The following table summarises density and volume per atom for 13 crystals of space group P6/mmm. The values were computed in the unnamed plane-wave code at the PBE level. Mean atomic masses are given for reference and were obtained from the formulae, not from the calculations.

<table>
<tr><th>crystal</th><th>density (g/cm³)</th><th>volume per atom (Å³)</th><th>mean atomic mass (u)</th></tr>
<tr><td>Mg7O</td><td>1.82</td><td>21.2</td><td>23.27</td></tr>
<tr><td>MoSi5</td><td>2.81</td><td>23.3</td><td>39.40</td></tr>
<tr><td>Ti5C</td><td>2.84</td><td>24.5</td><td>41.89</td></tr>
<tr><td>Cs2Y</td><td>3.06</td><td>64.2</td><td>118.24</td></tr>
<tr><td>Si2Br</td><td>3.31</td><td>22.8</td><td>45.36</td></tr>
<tr><td>B3As2</td><td>3.52</td><td>17.2</td><td>36.45</td></tr>
<tr><td>KCd2P2</td><td>3.88</td><td>27.9</td><td>65.17</td></tr>
<tr><td>MgCdTe3</td><td>4.39</td><td>39.3</td><td>103.90</td></tr>
<tr><td>Si2Ge3</td><td>5.07</td><td>17.9</td><td>54.81</td></tr>
<tr><td>WO3</td><td>6.29</td><td>15.3</td><td>57.96</td></tr>
<tr><td>BiSbP2</td><td>6.64</td><td>24.5</td><td>98.17</td></tr>
<tr><td>GaPt2F</td><td>12.86</td><td>15.5</td><td>119.72</td></tr>
<tr><td>SrRe3</td><td>14.32</td><td>18.7</td><td>161.56</td></tr>
</table>

The density is highest for SrRe3, with 14.32 g/cm³, and lowest for Mg7O, with 1.82 g/cm³. The density and the mean atomic mass tend to rise together, with a higher density usually accompanied by a higher mean atomic mass. An exception is seen for Si2Ge3 and Cs2Y: Si2Ge3 has the higher density of the two (5.07 g/cm³ against 3.06 g/cm³), yet its mean atomic mass is lower (54.81 u against 118.24 u). Cs2Y is less dense than Si2Ge3 although its atoms are heavier. This is because they take up more room, 64.2 Å³ per atom against 17.9 Å³, and density is mean atomic mass divided by volume per atom.